Below you will find 12 bismuth-doped crystals, each with its substitution energy and distance to the site's neighbours. These numbers were calculated, not measured: the method is PBEsol, and the program is VASP 6.6.1.

```json
[
  {"crystal": "Te2Se", "crystal structure": "C2", "defect": "Bi-doped, cell of 24 atoms", "substitution energy (eV)": 0.25, "mean distance to neighbours (Å)": 2.961},
  {"crystal": "Si3Sn3N8", "crystal structure": "P-6", "defect": "Bi-doped, cell of 28 atoms", "substitution energy (eV)": 5.93, "mean distance to neighbours (Å)": 2.164},
  {"crystal": "Ti3VO8", "crystal structure": "Cmmm", "defect": "Bi-doped, cell of 24 atoms", "substitution energy (eV)": 6.45, "mean distance to neighbours (Å)": 2.249},
  {"crystal": "ZnTe", "crystal structure": "zinc blende", "defect": "Bi-doped, cell of 32 atoms", "substitution energy (eV)": 1.83, "mean distance to neighbours (Å)": 2.636},
  {"crystal": "Cd4Se3S", "crystal structure": "P3m1", "defect": "Bi-doped, cell of 32 atoms", "substitution energy (eV)": 2.40, "mean distance to neighbours (Å)": 2.813},
  {"crystal": "Hf3N4", "crystal structure": "Fd-3m", "defect": "Bi-doped, cell of 28 atoms", "substitution energy (eV)": 6.01, "mean distance to neighbours (Å)": 2.201},
  {"crystal": "Sn2TeS", "crystal structure": "R-3m", "defect": "Bi-doped, cell of 28 atoms", "substitution energy (eV)": 0.70, "mean distance to neighbours (Å)": 3.018},
  {"crystal": "Ba2TiSnO6", "crystal structure": "Fm-3m", "defect": "Bi-doped, cell of 40 atoms", "substitution energy (eV)": 2.93, "mean distance to neighbours (Å)": 2.170},
  {"crystal": "Sn4Se3S5", "crystal structure": "R3m", "defect": "Bi-doped, cell of 24 atoms", "substitution energy (eV)": 1.01, "mean distance to neighbours (Å)": 2.786},
  {"crystal": "Cd2HgTe2Se", "crystal structure": "P3m1", "defect": "Bi-doped, cell of 24 atoms", "substitution energy (eV)": 2.02, "mean distance to neighbours (Å)": 2.826},
  {"crystal": "Na3Sb", "crystal structure": "Cmcm", "defect": "Bi-doped, −1.2% biaxial strain in the (11-20) plane, cell of 32 atoms", "substitution energy (eV)": 0.21, "mean distance to neighbours (Å)": 3.293},
  {"crystal": "Al2AsP", "crystal structure": "R3m", "defect": "Bi-doped, cell of 52 atoms", "substitution energy (eV)": 1.64, "mean distance to neighbours (Å)": 2.638}
]
```

The distance to the site's neighbours runs from 2.164 Å for Bi-doped Si3Sn3N8 up to 3.293 Å for Bi-doped Na3Sb. As a general tendency, the distance to the site's neighbours is smaller where the substitution energy is higher. Here is one case that does not fit: the substitution energy is 6.45 eV for Bi-doped Ti3VO8 and 5.93 eV for Bi-doped Si3Sn3N8, while the distance to the site's neighbours is 2.249 Å for Bi-doped Ti3VO8 and 2.164 Å for Bi-doped Si3Sn3N8, so Bi-doped Ti3VO8 has the larger distance to the site's neighbours of the two. The defect energies are for neutral defects, with atoms exchanged with the pure elements.